The table lists the formation energy, band gap and volume per atom of 7 crystals of space group Pc, calculated with PBE in GPAW 26.7.0. The mean atomic mass is not a calculated result but follows directly from the chemical formula.

| crystal | formation energy (eV/atom) | band gap (eV) | mean atomic mass (u) | volume per atom (Å³) |
|---|---|---|---|---|
| ZrGeO4 | −2.4862 | 3.42 | 37.98 | 10.85 |
| ZrTiS4 | −1.2838 | 0.55 | 44.56 | 18.90 |
| HfNbO4 | −2.9453 | 0.00 | 55.90 | 11.04 |
| Al3Ga3Sb4As2 | −0.2125 | 0.00 | 77.25 | 27.96 |
| PdPtSiGe | −0.5257 | 0.00 | 100.55 | 16.02 |
| HfTiTe4 | −0.5607 | 0.00 | 122.79 | 27.63 |
| TaNbBi2 | 0.4111 | 0.00 | 172.95 | 23.19 |

No crystal in the table exceeds Al3Ga3Sb4As2 in volume per atom, at 27.96 Å³, and none falls below ZrGeO4, at 10.85 Å³. Ordered by volume per atom, the crystals fall roughly into the same order of formation energy. ZrTiS4 is an exception: its volume per atom is larger than that of PdPtSiGe (18.90 Å³ against 16.02 Å³), yet its formation energy is lower (−1.2838 eV/atom against −0.5257 eV/atom).

PBE usually gives volumes slightly larger than measured, and therefore densities slightly too low.